Computed mean nearest-neighbour distance and minimum optical phonon frequency of selected crystals that contain nickel

This table collects calculated mean nearest-neighbour distance and minimum optical phonon frequency for 7 crystals that contain nickel. The calculations were carried out in VASP with PBEsol.

| crystal | mean nearest-neighbour distance (Å) | min. optical phonon at Γ (cm⁻¹) |
|---|---|---|
| CoNiB2 (Amm2) | 1.932 | 242.43 |
| LaNi2B2C (I4/mmm) | 1.887 | 142.15 |
| NiRuSi2 (P4/mmm) | 2.454 | 128.24 |
| ZnNiPt2 (P4/mmm) | 2.629 | 107.91 |
| ZrGaNi2 (Heusler) | 2.612 | 102.16 |
| NiIr3 (P-6m2) | 2.596 | 84.64 |
| Al7Ni (I4/mmm) | 2.697 | 82.11 |

The data suggest that the minimum optical phonon frequency tends to decrease as the mean nearest-neighbour distance increases, even if not every crystal follows this. ZnNiPt2 goes against this. Its mean nearest-neighbour distance is larger than that of NiIr3 (2.629 Å against 2.596 Å), yet its minimum optical phonon frequency is higher (107.91 cm⁻¹ against 84.64 cm⁻¹). Al7Ni comes out with the largest mean nearest-neighbour distance in the table, 2.697 Å, whilst LaNi2B2C has the smallest mean nearest-neighbour distance, 1.887 Å.